For 12 crystals of two elements, the net spin moment per atom and density of states near the Fermi level were calculated with LDA (VWN) using FLEUR MaX-R8.1 and are given below. Prior relaxation of the structures used PBE. The mean atomic mass is not a calculated result but follows from the chemical formula.

```
crystal              mean atomic mass (u)  net moment per atom (μB)  DOS within 0.2 eV of the Fermi level (states/eV per atom)
MnPt3 (Cu3Au type)                  160.0                      1.04                                                       0.87
TaCo2 (cubic Laves)                  99.6                      0.00                                                       1.60
VAg3 (Cu3Au type)                    93.6                      0.85                                                       0.76
Cu2Ru3 (P-3m1)                       86.1                      0.00                                                       1.59
Co2Ru3 (P-3m1)                       84.2                      0.37                                                       1.55
MnPd (CsCl type)                     80.7                      2.23                                                       0.59
Fe5Pd (P-6m2)                        64.3                      0.49                                                       1.48
FeCo3 (Cu3Au type)                   58.2                      1.82                                                       1.20
MnNi3 (Cu3Au type)                   57.8                      1.10                                                       1.26
MnNi (CsCl type)                     56.8                      2.16                                                       0.80
Mn3Si (Fm-3m)                        48.2                      0.00                                                       1.67
CrN (rock salt)                      33.0                      1.00                                                       1.31
```

The highest density of states near the Fermi level belongs to Mn3Si (1.67 states/eV per atom), the lowest to MnPd (0.59 states/eV per atom). A larger net spin moment per atom mostly goes with a lower density of states near the Fermi level. The trend does not hold for FeCo3 and VAg3. Although the net spin moment per atom of FeCo3 is larger (1.82 μB versus 0.85 μB), its density of states near the Fermi level, 1.20 states/eV per atom, is higher than that of VAg3, 0.76 states/eV per atom.